### Calculated density and volume per atom, crystals of two elements

We calculate density and volume per atom for 18 crystals of two elements with rSCAN, running VASP, and list the results below. Mean atomic mass needs no calculation. The formula fixes it.

| crystal | mean atomic mass (u) | density (g/cm³) | volume per atom (Å³) |
|---|---|---|---|
| AlP (wurtzite) | 28.98 | 2.354 | 20.4 |
| SrC2 (I4/mmm) | 37.21 | 3.249 | 19.0 |
| SiGe (Pmma) | 50.36 | 3.905 | 21.4 |
| Al5Mo (P6_322) | 38.48 | 4.227 | 15.1 |
| AlAs (rock salt) | 50.95 | 4.669 | 18.1 |
| SnO2 (P3_121) | 50.24 | 5.025 | 16.6 |
| SnSe2 (Pbcn) | 92.22 | 5.138 | 29.8 |
| ZnSe (wurtzite) | 72.18 | 5.268 | 22.8 |
| ZrSi (CsCl type) | 59.65 | 5.458 | 18.1 |
| AlIn (P4/mmm) | 70.90 | 5.482 | 21.5 |
| YAs (rock salt) | 81.91 | 5.524 | 24.6 |
| ZnTe (wurtzite) | 96.49 | 5.605 | 28.6 |
| AlIn3 (I4/mmm) | 92.86 | 6.412 | 24.0 |
| WO3 (ReO3 type) | 57.96 | 6.995 | 13.8 |
| Gd2O3 (P-3m1) | 72.50 | 8.516 | 14.1 |
| HfSi (Cmmm) | 103.29 | 9.801 | 17.5 |
| AuPd2 (fluorite) | 136.60 | 11.875 | 19.1 |
| AlPt (P2_13) | 111.03 | 12.710 | 14.5 |

We see a general tendency for a higher density to go with a higher mean atomic mass. Compare WO3 with SnSe2: the density of WO3 is higher (6.995 g/cm³ against 5.138 g/cm³), and still its mean atomic mass is lower, at 57.96 u against 92.22 u. SnSe2 is the less dense of the two although its atoms are heavier. They take up more room, 29.8 Å³ per atom against 13.8 Å³ for WO3, and since density is the mean atomic mass over the volume per atom, that accounts for it. AlPt has the highest density in the table, at 12.710 g/cm³, and AlP the lowest, at 2.354 g/cm³.